Here are calculated values for 6 films with (0001) faces, covering surface energy, mean nearest-neighbour distance and work function, obtained with PBE using Quantum ESPRESSO.

```
crystal      crystal structure    film  surface energy (J/m²)  mean nearest-neighbour distance (Å)  work function (eV)
Ag(0001)              P6_3/mmc   7.3 Å                   0.72                                2.920                 4.5
WPb2(0001)              P6_222   7.6 Å                   0.59                                2.919                 4.2
WMo3(0001)                R-3m   3.7 Å                   3.12                                2.462                 4.1
ScCd3(0001)           P6_3/mmc   7.4 Å                   0.78                                3.089                 4.0
NbMo2(0001)          CdI2 type  11.2 Å                   3.08                                2.648                 3.9
Tl(0001)                   hcp   8.3 Å                   0.27                                3.481                 3.6
```

The mean nearest-neighbour distance spans from 2.462 Å for WMo3(0001) up to 3.481 Å for Tl(0001). Crystals with a larger mean nearest-neighbour distance tend to have a lower surface energy, though the trend is not strict. One pair that goes against the trend is ScCd3(0001) and WPb2(0001). The mean nearest-neighbour distance is 3.089 Å for ScCd3(0001) and 2.919 Å for WPb2(0001), while the surface energy is 0.78 J/m² and 0.59 J/m², so the surface energy of ScCd3(0001) is higher despite its larger mean nearest-neighbour distance.